### Results for films that contain carbon: work function and density of states near the Fermi level

Calculations with RPBE in VASP were carried out for 10 films that contain carbon. The table gives the resulting work function and density of states near the Fermi level. All calculations were performed on structures that had been relaxed beforehand with PBE.

| crystal | crystal structure | film | work function (eV) | DOS within 0.2 eV of the Fermi level (states/eV per atom) |
|---|---|---|---|---|
| ZrC(001) | rock salt | 9.4 Å | 3.741 | 0.153 |
| LiBC5(010) | Amm2 | 3.8 Å | 5.593 | 0.175 |
| ScVC2(11-20) | R-3m | 9.2 Å | 3.324 | 0.273 |
| Zr2CN(110) | P4/mmm | 4.7 Å | 2.370 | 0.314 |
| TaNbC2(11-20) | R-3m | 9.5 Å | 3.727 | 0.381 |
| ZrHfCN(11-20) | R3m | 9.8 Å | 3.005 | 0.387 |
| MoSiC2(11-20) | R3m | 9.3 Å | 4.428 | 0.465 |
| TaNbWC3(010) | Imm2 | 4.4 Å | 3.508 | 0.497 |
| ZrTiCS(11-20) | R3m | 5.0 Å | 3.432 | 0.545 |
| SiGe2C(11-20) | P3m1 | 5.4 Å | 4.880 | 0.587 |

The density of states near the Fermi level and the work function do not appear to be related in any systematic way here.